For 8 bismuth vacancies, the maximum gap near the Fermi level, defect formation energy and maximum shift of a host atom were calculated with LDA, using CP2K. The values are collected below.

```
crystal,crystal structure,defect,max. gap near the Fermi level (eV),defect formation energy (eV),max. shift of a host atom (Å)
BiSbSe3,–,"Bi vacancy, sheet, cell of 34 atoms",0.69,2.899,0.130
TlBiTeSe,R3m,"Bi vacancy, cell of 27 atoms",0.41,2.443,0.172
SnBiSbSe4,R3m,"Bi vacancy, cell of 27 atoms",0.27,1.971,0.189
BiBrO,P4/nmm,"Bi vacancy, cell of 23 atoms",2.15,6.725,0.222
SnBiSbTe4,R3m,"Bi vacancy, cell of 27 atoms",0.35,1.620,0.235
Bi4Se3,R-3m,"Bi vacancy (next to 6 Se), cell of 27 atoms",0.27,1.232,0.254
GeBiSbTe4,R3m,"Bi vacancy, cell of 27 atoms",0.52,1.803,0.266
AgBiS2,R-3m,"Bi vacancy, cell of 27 atoms",0.66,1.475,0.268
```

The maximum shift of a host atom and the defect formation energy tend to run against each other. A larger maximum shift of a host atom usually comes with a lower defect formation energy. One case against the tendency: the Bi vacancy in BiBrO has a maximum shift of a host atom of 0.222 Å and the Bi vacancy in TlBiTeSe one of 0.172 Å, but the defect formation energy of the Bi vacancy in BiBrO (6.725 eV) is higher than that of the Bi vacancy in TlBiTeSe (2.443 eV). Averaged over the 4 crystals that contain selenium, the maximum shift of a host atom is 0.186 Å. Over the rest it is 0.248 Å. The maximum shift of a host atom ranges from 0.130 Å for the Bi vacancy in BiSbSe3 up to 0.268 Å for the Bi vacancy in AgBiS2.

For these energies, the defects are taken as neutral and the atoms are exchanged with the pure elements.